**Point defects in crystals that contain aluminium: distance to the site's neighbours and change in volume per atom**

Calculated distance to the site's neighbours and change in volume per atom for 10 point defects in crystals that contain aluminium. Method PET-OMat-S, program UPET.

```
crystal     crystal structure                                                              defect  mean distance to neighbours (Å)  change in volume (%)
Al2CoPt                P4/mmm                                                              25% Pd                            2.793                 -0.25
Al3Pt2                  P-3m1                                          Pd-doped, cell of 30 atoms                            2.720                  0.00
LiZrAlPd                F-43m                                          Ta-doped, cell of 32 atoms                            2.699                 -0.94
Al3InAs2P2                 Pm  S-doped, +2.4% biaxial strain in the (001) plane, cell of 32 atoms                            2.576                 -0.07
GaAlP2                     Cm                                                            12.5% Zn                            2.372                  0.18
HfAlN                  Pmn2_1                                                             12.5% C                            2.027                  0.17
Al4As3P                  Amm2                                                             8.33% C                            2.014                 -4.01
Al2NiO4                spinel                                          Zn-doped, cell of 28 atoms                            1.972                  0.05
AlN                 rock salt                                          Si-doped, cell of 54 atoms                            1.959                 -0.78
AlGaB2N4                  R3m                                          Ge-doped, cell of 32 atoms                            1.827                 -0.99
```

Checked change in volume per atom against distance to the site's neighbours: no clear connection in these data. Of all entries, GaAlP2 with 12.5% Zn has the largest change in volume per atom and Al4As3P with 8.33% C the smallest (0.18 % and -4.01 %).